**Vanadium-doped crystals: calculated substitution energy and maximum gap near the Fermi level**

I ran PBE calculations in VASP 6.6.1 for 20 vanadium-doped crystals, and the table gives the resulting substitution energy and maximum gap near the Fermi level.

| crystal | crystal structure | defect | substitution energy (eV) | max. gap near the Fermi level (eV) |
|---|---|---|---|---|
| HfSnO4 | P-4m2 | V-doped, cell of 24 atoms | -1.60 | 1.274 |
| SiC | P6_3mc | V-doped, cell of 48 atoms | 2.22 | 1.254 |
| HfSi2SnO8 | I-4m2 | V-doped, cell of 48 atoms | -1.12 | 1.243 |
| Sr2TiPbO6 | P4mm | V-doped, cell of 40 atoms | 1.93 | 0.444 |
| ZrHfTi2O8 | Pmm2 | V-doped, cell of 24 atoms | 2.46 | 1.465 |
| Ba2HfTiO6 | P4/mmm | V-doped, cell of 40 atoms | 2.54 | 1.444 |
| Li2TiWO6 | R3 | V-doped, cell of 40 atoms | 2.06 | 2.648 |
| GeO2 | C2/m | V-doped, cell of 36 atoms | -2.70 | 1.631 |
| Zr3HfO8 | Pmm2 | V-doped, cell of 48 atoms | 3.77 | 2.124 |
| TiGeO4 | Cmmm | V-doped, cell of 24 atoms | 2.16 | 0.628 |
| GaPO4 | I-4 | V-doped, cell of 30 atoms | -0.05 | 3.664 |
| Si3N4 | P31c | V-doped, cell of 28 atoms | 1.72 | 1.488 |
| ZrO2 | P4_2/nmc | V-doped, cell of 24 atoms | 3.92 | 2.102 |
| TiSiO4 | Cmmm | V-doped, cell of 24 atoms | 1.94 | 0.386 |
| BaTiO3 | Amm2 | V-doped, cell of 30 atoms | 2.43 | 1.418 |
| GaF3 | R-3c | V-doped, cell of 32 atoms | -1.04 | 3.753 |
| Li2Si2O5 | Ccc2 | V-doped, cell of 36 atoms | 1.80 | 2.733 |
| BaSrTi2O6 | P4mm | V-doped, cell of 30 atoms | 2.33 | 1.006 |
| ZrSi5N8 | I-4 | V-doped, cell of 28 atoms | 0.97 | 1.068 |
| Zr2HfTiO8 | I-42m | V-doped, cell of 48 atoms | 2.37 | 2.218 |

I could not see any clear link between the maximum gap near the Fermi level and the substitution energy in these results. In terms of maximum gap near the Fermi level, V-doped GaF3 was at the top with 3.753 eV and V-doped TiSiO4 at the bottom with 0.386 eV. All defects were treated as neutral, with energies referenced to exchanging atoms with the pure elements.